## Calculated maximum zone-centre phonon frequency without LO shift and density of states at the Fermi level for crystals that contain nickel

We calculated the maximum zone-centre phonon frequency without LO shift and density of states at the Fermi level of 7 crystals that contain nickel with PBE in the unnamed code, and the table collects the results.

```
crystal     structure  max. phonon at Γ, no LO shift (cm⁻¹)  DOS at the Fermi level (states/eV per atom)
Ni3PtSi3Ge         Pm                                   388                                         0.32
Ni6Sn2C         P-62m                                   373                                         0.34
NbNiMo2       Heusler                                   224                                         1.72
Ni2SiGe        P2_1/m                                   372                                         0.27
NiCu6Pt         Fm-3m                                   256                                         0.51
NiPtSiGe       Pmc2_1                                   341                                         0.27
Ni2PdSn       Heusler                                   209                                         0.62
```

Of all entries, Ni3PtSi3Ge has the highest maximum zone-centre phonon frequency without LO shift (388 cm⁻¹) and Ni2PdSn has the lowest (209 cm⁻¹). The maximum zone-centre phonon frequency without LO shift and the density of states at the Fermi level tend to move in opposite directions: a higher maximum zone-centre phonon frequency without LO shift usually means a lower density of states at the Fermi level. The tendency does not hold for Ni6Sn2C and NiPtSiGe. Although Ni6Sn2C has the higher maximum zone-centre phonon frequency without LO shift, 373 cm⁻¹ compared with 341 cm⁻¹, its density of states at the Fermi level of 0.34 states/eV per atom is higher than the 0.27 states/eV per atom of NiPtSiGe. A mean maximum zone-centre phonon frequency without LO shift of 367 cm⁻¹ holds for the 3 crystals that contain germanium, against 266 cm⁻¹ for the rest.